# Films with (010) faces: surface energy and minimum direct gap

The following table collects calculated surface energy and minimum direct gap for 16 films with (010) faces. We obtain them with r2SCAN in the unnamed plane-wave code.

| crystal | crystal structure | film | surface energy (J/m²) | minimum direct gap (eV) |
|---|---|---|---|---|
| Cs6InAs3(010) | P2_1/m | 12.9 Å | 0.21 | 0.49 |
| YSc2N3(010) | C2/m | 14.8 Å | 2.42 | 0.66 |
| Y2ScGaN4(010) | Cm | 8.1 Å | 2.21 | 0.95 |
| TlAgSe(010) | Pnma | 4.6 Å | 0.26 | 1.17 |
| CdGeN2(010) | Pna2_1 | 13.7 Å | 1.62 | 1.42 |
| SrW2O6(010) | C2/m | 17.6 Å | 1.01 | 1.73 |
| Zn2CdHg2Te5(010) | Imm2 | 4.5 Å | 0.19 | 1.79 |
| Ga2O3(010) | Pbcn | 5.0 Å | 1.62 | 1.80 |
| SrS3(010) | Aea2 | 4.0 Å | 0.35 | 1.85 |
| SrSnS2(010) | P2_1/c | 5.8 Å | 0.28 | 2.16 |
| HfSiO4(010) | Cmmm | 13.0 Å | 1.38 | 2.17 |
| Na3Ag2Cl5(010) | Immm | 11.0 Å | 0.20 | 2.78 |
| Mg2SnS3(010) | Immm | 5.5 Å | 0.16 | 2.80 |
| NbGaO4(010) | P2/c | 11.1 Å | 1.23 | 3.17 |
| La3LuO6(010) | Cm | 3.8 Å | 0.91 | 3.35 |
| HfO2(010) | Pnma | 8.2 Å | 1.52 | 4.53 |

The minimum direct gap ranges from 0.49 eV for Cs6InAs3(010) to 4.53 eV for HfO2(010). We find no clear pattern between the minimum direct gap and the surface energy in these crystals. Compare SrSnS2(010) and HfSiO4(010): the minimum direct gap is 2.16 eV and 2.17 eV, nearly equal, while the surface energy is 0.28 J/m² and 1.38 J/m². The mean minimum direct gap is 1.01 eV among the 3 crystals that contain nitrogen, compared with 2.29 eV among the others.